Crystals that contain ruthenium: net spin moment per atom and mean nearest-neighbour distance

I calculated the net spin moment per atom and mean nearest-neighbour distance of 12 crystals that contain ruthenium with r2SCAN, using VASP, and the values are collected in the table below.

| crystal | net moment per atom (μB) | mean nearest-neighbour distance (Å) |
|---|---|---|
| Ti2TaRuO8 (Pmmm) | 0.092 | 1.9664 |
| KLaRu2O6 (Imm2) | 0.400 | 2.0804 |
| Ba2RuBiO6 (Fm-3m) | 0.300 | 2.2034 |
| CoNi2RhRu (Cm) | 1.045 | 2.5336 |
| SrRuO3 (I4/mcm) | 0.402 | 2.1022 |
| IrRu2MoO8 (Pm) | 0.089 | 1.9432 |
| AlRuBi2O6 (R-3) | 0.100 | 2.0248 |
| Ca2ScRuO6 (C2/m) | 0.300 | 2.0380 |
| Sr2ZrRuO6 (P4/mmm) | 0.215 | 2.1633 |
| AlCoRu (half-Heusler) | 0.902 | 2.4752 |
| Ba2LaRuO6 (C2/m) | 0.300 | 2.1603 |
| Sr2FeRuO6 (Fm-3m) | 0.797 | 2.1196 |

The spread in net spin moment per atom is set by CoNi2RhRu, at 1.045 μB, and IrRu2MoO8, at 0.089 μB. I see a general trend: a larger net spin moment per atom usually comes with a larger mean nearest-neighbour distance.

KLaRu2O6 and Sr2ZrRuO6 don't fit the trend. Although KLaRu2O6 has the larger net spin moment per atom (0.400 μB versus 0.215 μB), its mean nearest-neighbour distance is smaller: 2.0804 Å against 2.1633 Å. SrRuO3 and Ba2RuBiO6 likewise do not fit. Although the net spin moment per atom of SrRuO3 is larger (0.402 μB versus 0.300 μB), SrRuO3 has a mean nearest-neighbour distance of 2.1022 Å, which is smaller than the 2.2034 Å I got for Ba2RuBiO6.

One caveat: calculations of this sort cannot confirm that every crystal here can be made, and some are only known on paper.